For 9 crystals of space group P-3m1 that contain hydrogen, the volume per atom and density were calculated with PBE in the unnamed plane-wave code. The values are given below. The column of mean atomic mass was obtained from the formula alone.

```
crystal  volume per atom (Å³)  mean atomic mass (u)  density (g/cm³)
Be2H3O                  10.20                   6.2              1.0
Al2H3                    8.86                  11.4              2.1
Na6HF5                  13.14                  19.5              2.5
Mg2MoH                  14.36                  36.4              4.2
MgZr2H6                  8.93                  23.6              4.4
MoH3                     7.00                  24.7              5.9
In3H2                   18.83                  69.3              6.1
CaTl2H2                 22.99                  90.2              6.5
Hf3H2                   13.89                 107.5             12.9
```

Where the density is higher, the mean atomic mass is mostly higher too. Against the tendency, the mean atomic mass of MgZr2H6 is lower than that of Mg2MoH (23.6 u against 36.4 u), although MgZr2H6 has the higher density (4.4 g/cm³ against 4.2 g/cm³).

Density is the mean atomic mass divided by the volume per atom. For Mg2MoH the volume per atom is 14.36 Å³, against 8.93 Å³ for MgZr2H6, which is why Mg2MoH is the less dense of the two in spite of its heavier atoms. The density ranges from 1.0 g/cm³ for Be2H3O to 12.9 g/cm³ for Hf3H2.